### Gallium vacancies in crystals that contain sulfur and their maximum gap near the Fermi level, maximum shift of a host atom and outward shift of the neighbours

The maximum gap near the Fermi level, maximum shift of a host atom and outward shift of the neighbours shown here for 8 gallium vacancies in crystals that contain sulfur were not measured but calculated, with PBE as implemented in GPAW.

| crystal | crystal structure | defect | max. gap near the Fermi level (eV) | max. shift of a host atom (Å) | mean outward shift of neighbours (Å) |
|---|---|---|---|---|---|
| Ga2S3 | Cc | Ga vacancy (site 1 of 2), cell of 29 atoms | 1.32 | 1.40 | -0.249 |
| GaInS2 | – | Ga vacancy, sheet, cell of 35 atoms | 1.40 | 1.32 | -0.557 |
| AlGa3S6 | Cm | Ga vacancy (site 3 of 3), cell of 29 atoms | 0.78 | 0.99 | -0.100 |
| Ga2SeS | – | Ga vacancy (next to 1 Ga, 1 S and 2 Se), sheet, cell of 35 atoms | 1.25 | 0.92 | -0.499 |
| AlGaS3 | C2/m | Ga vacancy, cell of 29 atoms | 0.85 | 0.73 | -0.056 |
| Ga2Cu2Se3S | C2 | Ga vacancy, cell of 31 atoms | 0.37 | 0.18 | -0.096 |
| MnGa2S4 | I-4 | Ga vacancy (site 1 of 2), cell of 34 atoms | 0.64 | 0.13 | 0.109 |
| GaInS3 | R32 | Ga vacancy, cell of 29 atoms | 0.44 | 0.10 | 0.009 |

The maximum gap near the Fermi level ranged from 0.37 eV for the Ga vacancy in Ga2Cu2Se3S to 1.40 eV for the Ga vacancy in GaInS2. On the whole, the maximum shift of a host atom increased with the maximum gap near the Fermi level, so that crystals with a larger maximum gap near the Fermi level mostly had a larger maximum shift of a host atom. An exception to this tendency was the Ga vacancy in GaInS2: its maximum gap near the Fermi level was larger than that of the Ga vacancy in Ga2S3 (1.40 eV against 1.32 eV), yet its maximum shift of a host atom was smaller (1.32 Å against 1.40 Å).